The 6 crystals of space group C2/c that contain gold considered here were each calculated with PBEsol, using Quantum ESPRESSO 7.5, and their formation energy and band gap are collected in the table.

| crystal | formation energy (eV/atom) | band gap (eV) |
|---|---|---|
| AlAuO3 | -1.3820 | 1.27 |
| LiAuO2 | -0.9121 | 1.24 |
| GaAuO3 | -0.8932 | 1.24 |
| Au2GeO2 | -0.4031 | 0.81 |
| CuAu2 | -0.0158 | 0.00 |
| AuPt3 | 0.0474 | 0.00 |

For most pairs of crystals in the table, the one with the higher formation energy has the smaller band gap.